The Fermi velocity and density of states near the Fermi level of 6 crystals of two elements were obtained from WC calculations run in ABINIT 10.8.3, and the results are tabulated here. The crystal structures had been relaxed with r2SCAN before these calculations. The column of mean atomic mass was derived from the formulas alone.

| crystal | structure | mean atomic mass (u) | mean Fermi velocity (×10⁵ m/s) | DOS within 0.2 eV of the Fermi level (states/eV per atom) |
|---|---|---|---|---|
| MoB | Cmcm | 53.38 | 5.8 | 0.5 |
| Hg2Pt | P4/mmm | 198.75 | 9.0 | 0.3 |
| PtSb | zinc blende | 158.42 | 7.9 | 0.7 |
| NiMo | P4/mmm | 77.32 | 3.9 | 1.1 |
| NbAu2 | P6/mmm | 162.28 | 5.8 | 0.3 |
| Al2Ir | antifluorite | 82.06 | 8.5 | 0.4 |

Crystals with a higher mean atomic mass mostly had a lower density of states near the Fermi level. One counterexample was PtSb, whose mean atomic mass of 158.42 u was higher than that of MoB, at 53.38 u. Its density of states near the Fermi level, 0.7 states/eV per atom, was nevertheless higher than the 0.5 states/eV per atom found for MoB.